Minimum direct gaps of crystals that contain titanium

Calculations with GLLB-SC in GPAW 26.7.0 give the minimum direct gaps of the 10 crystals that contain titanium shown in the table. The crystal structures were relaxed beforehand with PBE. The mean atomic mass column is derived from the formula of each crystal, not calculated.

\begin{tabular}{lrrr}
\hline
crystal & structure & mean atomic mass (u) & minimum direct gap (eV) \\
\hline
HfTiO4 & Pc & 48.4 & 5.143 \\
BaTi2PbO6 & I4mm & 53.6 & 4.036 \\
SrTi2PbO6 & I4mm & 48.7 & 4.012 \\
TiO2 & rutile & 26.6 & 3.730 \\
TiSiO4 & I4\_1md & 23.3 & 3.728 \\
BaTi2PbO6 & Fm-3m & 53.6 & 3.707 \\
TiSiPb2O6 & P4/mmm & 58.6 & 2.640 \\
TiAl2PbO6 & I-42m & 40.5 & 2.161 \\
Ti2O3 & R-3m & 28.7 & 2.047 \\
Ti3Pt3SiGe2 & P3m1 & 100.2 & 1.939 \\
\hline
\end{tabular}

Knowing the mean atomic mass of a crystal in this table says little about its minimum direct gap.